We report the electron affinity and band gap of 6 films with (001) faces. All values were computed with LDA in VASP 6.6.1. We used structures relaxed previously with HSE06.

\begin{tabular}{lrrrr}
\hline
crystal & crystal structure & film & electron affinity (eV) & band gap (eV) \\
\hline
TlCl(001) & rock salt & 9.5 Å & 3.191 & 2.627 \\
Ca2PN3(001) & Cmce & 5.6 Å & 2.246 & 2.167 \\
Sr5TeSe4(001) & I4/m & 12.6 Å & 2.763 & 2.005 \\
GeN2(001) & Pa-3 & 7.0 Å & 4.216 & 1.085 \\
Bi2SO2(001) & Pnnm & 9.5 Å & 4.541 & 0.437 \\
RhSbS(001) & P2\_13 & 6.0 Å & 4.766 & 0.309 \\
\hline
\end{tabular}

TlCl(001) has the largest band gap in the table, at 2.627 eV. RhSbS(001) has the smallest, at 0.309 eV. In most cases, the crystals with a larger electron affinity have a smaller band gap. Compare TlCl(001) with Ca2PN3(001). The electron affinity is larger for TlCl(001) (3.191 eV against 2.246 eV). The band gap is larger for TlCl(001) (2.627 eV against 2.167 eV).